This entry collects gap between filled and empty levels, change in volume per atom and maximum atomic spin moment of 10 point defects in crystals that contain zirconium, each obtained with r2SCAN in the unnamed code.

```
crystal	crystal structure	defect	gap between filled and empty levels (eV)	change in volume (%)	max. spin moment of an atom (μB)
Zr3TiO8	P-43m	12.5% N	0.00	1.3	0.524
Zr3HfO8	I-42m	Y-doped, cell of 48 atoms	0.00	1.0	0.060
Ba4Zr3O10	I4/mmm	Na-doped, cell of 34 atoms	0.00	-0.7	0.106
ZrO2	P2_1/c	In-doped, cell of 48 atoms	0.00	0.5	0.118
ZrHfTi2O8	Cm	Al-doped, cell of 36 atoms	0.11	-0.9	0.248
ZrSiO4	I4_1/amd	B-doped, cell of 48 atoms	0.30	-1.2	0.181
ZrHf3O8	P2/m	F-doped, cell of 24 atoms	0.61	1.3	0.190
Zr2HfTiO8	C222	Y-doped, cell of 36 atoms	0.68	1.7	0.592
Zr3Hf3N4O6	Cm	11.1% V	1.03	-1.1	0.837
ZrTiO4	Pmc2_1	N-doped, cell of 24 atoms	1.11	0.6	0.599
```

In general, the maximum atomic spin moment is larger where the gap between filled and empty levels is larger. B-doped ZrSiO4 and Zr3TiO8 with 12.5% N go against this tendency: B-doped ZrSiO4 has the larger gap between filled and empty levels (0.30 eV against 0.00 eV), yet its maximum atomic spin moment is smaller (0.181 μB against 0.524 μB).